### Computed effective electron mass, minimum direct gap and effective hole mass of crystals of three elements

The table below lists the effective electron mass, minimum direct gap and effective hole mass of 8 crystals of three elements, all calculated with LDA (VWN) in FLEUR. Structure relaxation was done separately with LDA before the calculations shown here.

| crystal | electron mass (mₑ) | minimum direct gap (eV) | hole mass (mₑ) |
|---|---|---|---|
| AlIn3P4 (P-43m) | 0.11 | 1.204 | 0.22 |
| AlGa3P4 (P-43m) | 0.31 | 1.470 | 0.24 |
| MgZn2Se3 (P3m1) | 0.11 | 1.439 | 0.27 |
| AlGa2N3 (P3m1) | 0.22 | 2.520 | 0.49 |
| BaHI (P4/nmm) | 0.45 | 2.242 | 0.66 |
| MgZnO2 (P4/mmm) | 0.25 | 3.161 | 0.73 |
| NbAlO4 (Cmmm) | 0.85 | 1.409 | 1.57 |
| TiSiO4 (Cmmm) | 0.83 | 1.028 | 1.74 |

The effective electron mass does not follow the minimum direct gap in any recognisable pattern across this set.